Point defects in crystals that contain titanium, calculated maximum shift of a host atom, outward shift of the neighbours, defect formation energy and gap between filled and empty levels

The table below lists maximum shift of a host atom, outward shift of the neighbours, defect formation energy and gap between filled and empty levels for 11 point defects in crystals that contain titanium, calculated with r2SCAN in the unnamed plane-wave code.

<table>
<tr><th>crystal</th><th>crystal structure</th><th>defect</th><th>max. shift of a host atom (Å)</th><th>mean outward shift of neighbours (Å)</th><th>defect formation energy (eV)</th><th>gap between filled and empty levels (eV)</th></tr>
<tr><td>Ba2TiPbO6</td><td>P4mm</td><td>Pb-on-Ba antisite, cell of 40 atoms</td><td>0.09</td><td>0.008</td><td>4.41</td><td>1.6</td></tr>
<tr><td>Ba2SrTi3O9</td><td>Pm</td><td>Ba vacancy (site 1 of 2), cell of 29 atoms</td><td>0.12</td><td>0.024</td><td>9.70</td><td>0.0</td></tr>
<tr><td>ZrTi3O8</td><td>Cmmm</td><td>Zr-on-Ti antisite (site 1 of 2), cell of 24 atoms</td><td>0.13</td><td>0.096</td><td>-0.87</td><td>2.6</td></tr>
<tr><td>Ba2ZrTiO6</td><td>Pmm2</td><td>Zr-on-Ti antisite, cell of 40 atoms</td><td>0.15</td><td>0.098</td><td>-0.88</td><td>2.9</td></tr>
<tr><td>HfTiPb2O6</td><td>Pmm2</td><td>O vacancy (next to 1 Hf and 1 Ti), cell of 39 atoms</td><td>0.23</td><td>0.118</td><td>5.43</td><td>1.0</td></tr>
<tr><td>Ti3GeO8</td><td>C2/m</td><td>Ge vacancy, cell of 47 atoms</td><td>0.24</td><td>0.192</td><td>11.37</td><td>0.0</td></tr>
<tr><td>TiSnS4</td><td>Imma</td><td>Sn-on-Ti antisite, cell of 36 atoms</td><td>0.25</td><td>0.105</td><td>2.80</td><td>0.6</td></tr>
<tr><td>TiSi2O6</td><td>C222</td><td>Si-on-Ti antisite, cell of 36 atoms</td><td>0.26</td><td>-0.172</td><td>0.85</td><td>4.5</td></tr>
<tr><td>TiZnO3</td><td>R-3</td><td>O vacancy, cell of 39 atoms</td><td>0.62</td><td>-0.120</td><td>5.42</td><td>1.5</td></tr>
<tr><td>HfTiSe4</td><td>Pc</td><td>Ti vacancy, cell of 23 atoms</td><td>0.82</td><td>0.140</td><td>5.17</td><td>0.0</td></tr>
<tr><td>BaTiAg2S4</td><td>I222</td><td>Ti-on-Ag antisite, cell of 32 atoms</td><td>1.04</td><td>-0.163</td><td>-0.71</td><td>0.3</td></tr>
</table>

In most pairs of crystals, the one with the higher defect formation energy has the smaller gap between filled and empty levels. The Pb-on-Ba antisite in Ba2TiPbO6 and the Ti-on-Ag antisite in BaTiAg2S4 do not fit this pattern. Defect formation energy is higher for the Pb-on-Ba antisite in Ba2TiPbO6 (4.41 eV against -0.71 eV), while its gap between filled and empty levels is larger (1.6 eV against 0.3 eV). The O vacancy in HfTiPb2O6 and the Ti vacancy in HfTiSe4 also break the tendency. The O vacancy in HfTiPb2O6 has the higher defect formation energy of the two, 5.43 eV against 5.17 eV, but its gap between filled and empty levels of 1.0 eV is larger than the 0.0 eV of the Ti vacancy in HfTiSe4. Values of defect formation energy range from -0.88 eV for the Zr-on-Ti antisite in Ba2ZrTiO6 to 11.37 eV for the Ge vacancy in Ti3GeO8. Defect energies are given for neutral defects, with atoms exchanged with the pure elements.